**Band gap, effective hole mass, mean nearest-neighbour distance and density for a set of crystals of space group P3m1**

Calculated with PBEsol in GPAW, the band gap, effective hole mass, mean nearest-neighbour distance and density of 10 crystals of space group P3m1 are collected in the table below.

```
crystal	band gap (eV)	hole mass (mₑ)	mean nearest-neighbour distance (Å)	density (g/cm³)
Hf2TiPb3O9	2.749	0.71	2.0774	9.5
Zn5PbTe6	0.460	0.32	2.6604	6.0
Cd3HgSeS3	0.309	0.16	2.5390	5.8
BaHfS3	1.404	0.83	2.6456	5.6
MgZn3Te2Se2	0.711	0.30	2.5267	5.0
Cu2BrCl	0.476	0.54	2.3211	4.9
Zn3Be3Se5S	2.042	0.40	2.2804	4.7
MgMnTe2	0.386	0.29	2.7175	4.4
Al4In2As3P3	0.892	0.24	2.4459	3.9
Sc5Al3N8	1.320	0.43	2.0411	3.6
```

Effective hole mass and band gap tend to rise together here, with some exceptions. One exception: Zn5PbTe6 has the larger effective hole mass (0.32 mₑ against 0.24 mₑ for Al4In2As3P3), yet its band gap (0.460 eV) is smaller than that of Al4In2As3P3 (0.892 eV). The same break in the pattern appears for Cu2BrCl and Zn3Be3Se5S. Cu2BrCl's effective hole mass is larger, at 0.54 mₑ against 0.40 mₑ, whereas Cu2BrCl's band gap is smaller, at 0.476 eV against 2.042 eV. Splitting the table, the 3 crystals that contain tellurium average 0.519 eV in band gap, while the remaining ones average 1.313 eV. At the top of the band gap range sits Hf2TiPb3O9 with 2.749 eV. At the bottom is Cd3HgSeS3 with 0.309 eV.